The following values of ionisation energy and band gap were computed for 10 films with (001) faces. All calculations were performed with LDA in GPAW 26.7.0. The geometries were taken from an earlier relaxation carried out with PBEsol.

| crystal | crystal structure | film | ionisation energy (eV) | band gap (eV) |
|---|---|---|---|---|
| SiO2(001) | P4_32_12 | 8.8 Å | 8.3 | 3.6 |
| CdBiS2Cl(001) | Pnma | 18.8 Å | 5.3 | 0.9 |
| KF(001) | rock salt | 21.2 Å | 6.4 | 5.5 |
| TiO2(001) | rutile | 4.4 Å | 5.7 | 1.3 |
| MgZnO2(001) | – | 12 Å, Zn at the surface | 6.2 | 1.2 |
| Ti3Ta2O10(001) | – | 7 Å, Ta at the surface | 4.0 | 0.2 |
| InS(001) | Pnnm | 5.9 Å | 5.6 | 0.7 |
| ScTaO4(001) | P2/c | 10.2 Å | 7.0 | 3.2 |
| LiGaO2(001) | P4_12_12 | 6.4 Å | 6.7 | 2.6 |
| PbTe(001) | rock salt | 9.7 Å | 4.8 | 0.7 |

As a rule, though not without exceptions, the ionisation energy is higher for those crystals whose band gap is larger. An exception to this is found in KF(001) and ScTaO4(001). The band gap of KF(001) is larger (5.5 eV against 3.2 eV), yet its ionisation energy is lower, at 6.4 eV compared with 7.0 eV.